For 19 point defects in crystals that contain oxygen, the table gives the maximum gap near the Fermi level and outward shift of the neighbours as calculated with PBE. The calculations were run in Quantum ESPRESSO.

```
crystal    crystal structure                                                                              defect  max. gap near the Fermi level (eV)  mean outward shift of neighbours (Å)
Na5Ag3O4              I4/mmm                                   Na-on-Ag antisite (site 1 of 2), cell of 24 atoms                                0.48                                 0.050
BaZrO3                P4/mmm  O vacancy (site 2 of 2), +1.5% biaxial strain in the (001) plane, cell of 29 atoms                                2.78                                 0.032
GeSn3O8                 Cmmm                                           O vacancy (site 1 of 3), cell of 23 atoms                                1.07                                -0.002
NaLiNb2O6                 R3                                                 Li-on-Na antisite, cell of 40 atoms                                3.31                                -0.080
PbGeO3                   R3c                                                        Pb vacancy, cell of 29 atoms                                0.43                                 0.044
Si2GeO6                   C2                                                 Ge-on-Si antisite, cell of 36 atoms                                4.33                                 0.120
ZrO2                    Pbcn                                                         O vacancy, cell of 23 atoms                                2.76                                 0.014
AlGa2InO6                 R3                                   In-on-Ga antisite (site 2 of 2), cell of 40 atoms                                2.49                                 0.111
TiSiO4                    P2                                           O vacancy (site 4 of 6), cell of 35 atoms                                2.93                                -0.330
MgCdO2                  P3m1                                                 Mg-on-Cd antisite, cell of 36 atoms                                0.98                                -0.193
ZnSnO3                   R32                                           O vacancy (site 2 of 2), cell of 39 atoms                                1.48                                 0.018
GaInO3                   R-3                                                        In vacancy, cell of 39 atoms                                1.49                                 0.139
HfTiSi2O8              I-4m2                                   Hf-on-Si antisite (site 2 of 2), cell of 36 atoms                                2.40                                 0.209
SiO2                P4_2/mnm                                                         O vacancy, cell of 23 atoms                                3.48                                -0.041
LiO                 P6_3/mmc                                          Li vacancy (site 2 of 2), cell of 31 atoms                                2.02                                 0.015
MgZnO2                  R-3m                                                        Mg vacancy, cell of 27 atoms                                2.55                                 0.188
Al2O3                   R-3c                                                         O vacancy, cell of 39 atoms                                3.89                                -0.042
SrTiO3      cubic perovskite                                                 Ti-on-Sr antisite, cell of 40 atoms                                1.69                                -0.044
KTaO3       cubic perovskite                                                        Ta vacancy, cell of 34 atoms                                2.79                                 0.149
```

The two ends of the outward shift of the neighbours column are the Hf-on-Si antisite in HfTiSi2O8, whose value of 0.209 Å is the largest, and the O vacancy in TiSiO4, whose value of -0.330 Å is the smallest. For these crystals, the maximum gap near the Fermi level does not follow the outward shift of the neighbours in any clear way.